Calculated band gap, density and lattice parameter a of crystals of space group R3

This table summarises the band gap, density and lattice parameter a of 12 crystals of space group R3. Each value comes from an HSE06 calculation run in the unnamed plane-wave code.

| crystal | band gap (eV) | density (g/cm³) | a (Å) |
|---|---|---|---|
| LiNb2AgO6 | 3.81 | 5.643 | 5.384 |
| Mg2GeSnS6 | 2.08 | 3.609 | 6.318 |
| LiTaNbAgO6 | 3.85 | 6.951 | 5.373 |
| TiZn2SnO6 | 4.47 | 5.990 | 5.188 |
| Ru8SiGe7 | 0.62 | 10.038 | 6.816 |
| Y3InO6 | 5.28 | 5.653 | 5.695 |
| LiTa2AgO6 | 3.99 | 8.209 | 5.381 |
| Li2TaNbSe6 | 1.28 | 5.718 | 6.588 |
| Mg2GeSnO6 | 5.12 | 5.348 | 5.107 |
| Zn4SiGe3O12 | 4.14 | 6.321 | 4.968 |
| Nb3V3CoRh | 0.00 | 8.469 | 6.891 |
| Mg2GeSnSe6 | 0.68 | 5.069 | 6.680 |

Crystals with a larger lattice parameter a generally have a smaller band gap, although the trend is not without exceptions. For Y3InO6 and LiTaNbAgO6 the pattern is reversed: Y3InO6 has the larger lattice parameter a (5.695 Å vs 5.373 Å) but the larger band gap (5.28 eV vs 3.85 eV).